# Density of states near the Fermi level and volume per atom of crystals of two elements

The density of states near the Fermi level and volume per atom given below for 6 crystals of two elements were obtained from LDA calculations performed with VASP.

```
crystal,structure,DOS within 0.2 eV of the Fermi level (states/eV per atom),volume per atom (Å³)
Ru2Si,P6_3/mmc,1.29,12.84
VSi3,I4/mmm,0.76,12.55
GaTe,rock salt,0.37,23.83
Ca2O,R-3m,0.64,20.01
TiNb2,CdI2 type,1.42,16.89
GaBi,zinc blende,0.10,30.78
```

Across the table, the volume per atom is largest for GaBi (30.78 Å³) and smallest for VSi3 (12.55 Å³). Crystals with a higher density of states near the Fermi level generally have a smaller volume per atom, although the trend is not without exceptions. TiNb2 and VSi3 provide a counterexample. The density of states near the Fermi level of TiNb2 is higher (1.42 states/eV per atom against 0.76 states/eV per atom), but the volume per atom of TiNb2 is larger (16.89 Å³ against 12.55 Å³).